The table below gathers 15 films with (11-20) faces and gives their band gap and electron affinity, all calculated with optB88-vdW in CP2K. The structures themselves were not optimized in this step but had already been relaxed with PBE.

| crystal | crystal structure | film | band gap (eV) | electron affinity (eV) |
|---|---|---|---|---|
| SiGe3(11-20) | P3m1 | 4.0 Å, H-capped | 2.6 | 3.037 |
| AlGaB2N4(11-20) | P3m1 | 5.8 Å | 2.0 | 3.373 |
| Pb2SeS(11-20) | R-3m | 8.6 Å | 1.3 | 3.526 |
| Al4GaSbAs4(11-20) | R3m | 4.1 Å | 1.8 | 3.655 |
| TiSiC2(11-20) | P6_3mc | 8.0 Å | 0.9 | 3.680 |
| HfAlN2F(11-20) | P-6m2 | 11.6 Å | 0.5 | 3.752 |
| Al3As2P(11-20) | P3m1 | 4.0 Å | 2.2 | 3.887 |
| Al3Ga2SbAs4(11-20) | R3m | 8.2 Å | 1.0 | 4.156 |
| Cd2TeSe(11-20) | P3m1 | 9.1 Å | 1.4 | 4.286 |
| Ge4SnC(11-20) | P3m1 | 7.8 Å | 0.2 | 4.386 |
| Ge2SnTeSe2(11-20) | P3m1 | 6.2 Å | 0.7 | 4.412 |
| Ga2PN(11-20) | P3m1 | 7.1 Å | 1.0 | 4.629 |
| Cu3AuSO(11-20) | R3m | 9.8 Å | 0.8 | 4.672 |
| AlGa4As5(11-20) | R3m | 6.1 Å | 0.4 | 4.692 |
| B2PN(11-20) | R3m | 7.3 Å | 0.4 | 4.841 |

In most cases, the crystals with the larger electron affinity turn out to be the ones with the smaller band gap. Not every crystal follows suit. Although Ga2PN(11-20) exceeds HfAlN2F(11-20) in electron affinity, with 4.629 eV against 3.752 eV, its band gap of 1.0 eV is larger than that of HfAlN2F(11-20), which is 0.5 eV. The band gap spans a range from 0.2 eV for Ge4SnC(11-20) up to 2.6 eV for SiGe3(11-20).